## Mean nearest-neighbour distance and density of states near the Fermi level of films that contain oxygen, as calculated

The table below lists 14 films that contain oxygen with their mean nearest-neighbour distance and density of states near the Fermi level. All of these values come from PBEsol calculations run in the unnamed plane-wave code.

| crystal | crystal structure | film | mean nearest-neighbour distance (Å) | DOS within 0.2 eV of the Fermi level (states/eV per atom) |
|---|---|---|---|---|
| IrO2(110) | Pa-3 | 6.9 Å | 1.93 | 0.61 |
| Ti4CO(110) | I4_1md | 4.9 Å | 2.02 | 1.41 |
| PaSO(110) | half-Heusler | 8.4 Å | 2.28 | 1.97 |
| Co3Pd2PtO6(100) | C2/m | 4.9 Å | 1.89 | 1.08 |
| VO2(100) | Pnma | 18.5 Å | 1.83 | 0.41 |
| Pb5Se2O8(010) | – | 15 Å, Se at the surface | 2.20 | 0.14 |
| RuWO4(010) | – | 14 Å, O at the surface | 1.94 | 0.43 |
| La2CoCuO6(11-20) | R-3 | 5.5 Å | 1.93 | 0.39 |
| YWO4(010) | Cmmm | 13.8 Å | 2.00 | 0.52 |
| Cr2Ag3AuO4(10-10) | – | 10 Å, Au at the surface | 2.04 | 0.30 |
| Mg3NiO4(10-10) | – | 12 Å, Ni at the surface | 1.95 | 0.31 |
| InCuO2(11-20) | P3m1 | 8.6 Å | 1.97 | 0.58 |
| Sr2VO4(001) | – | 13 Å, Sr at the surface | 2.10 | 0.36 |
| RuO3(11-20) | P6_322 | 4.7 Å | 1.75 | 0.63 |

If you look for a relation between the density of states near the Fermi level and the mean nearest-neighbour distance here, you won't find a clear one. If you scan the mean nearest-neighbour distance column, the top value belongs to PaSO(110) with 2.28 Å and the bottom value to RuO3(11-20) with 1.75 Å.